This data set holds 7 single layers with their electron affinity, band gap and ionisation energy, all calculated with PBE using CP2K 2026.2.

```
crystal   electron affinity (eV)  band gap (eV)  ionisation energy (eV)
MgSnO2                      2.81            2.2                    5.05
YBiI6                       3.72            2.9                    6.63
ZrHfSeS5                    4.72            1.0                    5.77
ScTeCl                      4.92            2.0                    6.96
TaRhSe4                     4.93            0.2                    5.13
Sc4SeS5                     5.31            1.3                    6.59
Ta2PdS6                     5.65            0.0                    5.72
```

A larger band gap tended to go with a smaller electron affinity in this table. YBiI6 and MgSnO2 did not fit this. The band gap of YBiI6 was larger (2.9 eV against 2.2 eV), but its electron affinity, 3.72 eV, was larger than the 2.81 eV of MgSnO2. The mean band gap was 0.8 eV for the 3 crystals that contain sulfur and 1.8 eV for the rest. YBiI6 came out with the largest band gap (2.9 eV), while Ta2PdS6 had the smallest (0.0 eV).